### Results for crystals that contain tin, bulk modulus and estimated Vickers hardness

Here are calculated values for 12 crystals that contain tin, covering bulk modulus and estimated Vickers hardness, obtained with PBE using Quantum ESPRESSO 7.5.

```
crystal,structure,bulk modulus (GPa),estimated Vickers hardness (GPa)
SnC7,P-43m,266,29.65
Si5SnC6,P31m,196,24.30
Si3SnC4,P-43m,186,22.15
SiSn3C4,P-43m,143,15.12
SnC,zinc blende,122,12.75
Si9Sn,I-4,81,8.51
Si10GeSn,Cm,79,8.47
Si7Sn,I-42m,79,8.27
Si7Sn,P-43m,79,8.13
SiSn,P-6m2,57,5.47
SiSn,wurtzite,56,5.59
Si3Sn5,P-43m,49,4.47
```

On the whole, a higher estimated Vickers hardness goes along with a higher bulk modulus in this set. This does not hold for SiSn (wurtzite) and SiSn (P-6m2): the estimated Vickers hardness of SiSn (wurtzite) is higher (5.59 GPa compared with 5.47 GPa), but its bulk modulus is lower, 56 GPa against 57 GPa.